Calculations with SOGGA in VASP gave the density and mean nearest-neighbour distance of 12 crystals that contain mercury. The table shows the results. The column for mean atomic mass does not come from the calculations. It is taken from the formula.

```
crystal        structure  mean atomic mass (u)  density (g/cm³)  mean nearest-neighbour distance (Å)
Cu2HgSiO4         Pmn2_1                  52.5             7.44                                1.805
Cu2HgSnS4          I-42m                  71.8             5.79                                2.325
Cu2HgSnSeS3           Cm                  77.7             6.04                                2.336
CdHgO2            P4/nmm                  86.2            10.57                                2.351
Zn3HgSeS3            R3m                  71.5             5.60                                2.364
Cu2HgSnSe3S           Cm                  89.4             6.45                                2.366
HgS             wurtzite                 116.3             7.67                                2.535
Hg3Se2S             P3m1                 132.0             7.98                                2.601
Cu2HgPbTe4         I-42m                 130.7             7.26                                2.618
HgSe            wurtzite                 139.8             8.10                                2.647
HgTe         zinc blende                 164.1             7.99                                2.808
MgHg2PbTe4           R3m                 142.9             6.50                                2.834
```

The mean nearest-neighbour distance ranges from 1.805 Å for Cu2HgSiO4 to 2.834 Å for MgHg2PbTe4. The mean atomic mass tends to follow the mean nearest-neighbour distance. When the mean nearest-neighbour distance is larger, the mean atomic mass is mostly higher. Zn3HgSeS3 and Cu2HgSnSeS3 break the pattern. The mean nearest-neighbour distance is 2.364 Å for Zn3HgSeS3 and 2.336 Å for Cu2HgSnSeS3. The mean atomic mass is 71.5 u for Zn3HgSeS3 and 77.7 u for Cu2HgSnSeS3, so that of Zn3HgSeS3 is lower.